### Crystals that contain sulfur: formation energy and Young's modulus

Calculated formation energy and Young's modulus for 16 crystals that contain sulfur. Method PET-OMat-S, program UPET 0.3.1.

| crystal | formation energy (eV/atom) | Young's modulus (GPa) |
|---|---|---|
| Sc3BePS4 (P-43m) | -1.3505 | 13 |
| Rb4MoSeS3 (R3m) | -0.8653 | 17 |
| Rb4MoS4 (P-43m) | -0.8798 | 18 |
| CdAgAsS3 (Cc) | -0.2841 | 35 |
| MgAg2HgAs2S6 (P1) | -0.3234 | 36 |
| Li6Sb2Se3S3 (P1) | -0.8988 | 40 |
| NaLiS2 (C2/m) | -0.8601 | 40 |
| ZnCd4Te3S2 (R3m) | -0.5020 | 42 |
| Mg3Hg2Se3S2 (R3m) | -0.8312 | 43 |
| NaCrMoS4 (P2/m) | -0.7342 | 48 |
| ZrPt2SnS8 (C2/m) | -0.6140 | 59 |
| VIn2CS (P-6m2) | 0.1844 | 62 |
| Pb4SeS3 (Pm-3m) | -0.5468 | 64 |
| Mg2Zn3SeS4 (R3m) | -0.9999 | 64 |
| Pb6SeS5 (C2/m) | -0.5510 | 65 |
| LaS (rock salt) | -2.1709 | 82 |

Checked formation energy against Young's modulus: no clear connection in these data. Range of Young's modulus: from 13 GPa for Sc3BePS4 to 82 GPa for LaS. Whether every crystal listed here can be synthesized is not settled by calculations of this kind, and some are known only on paper.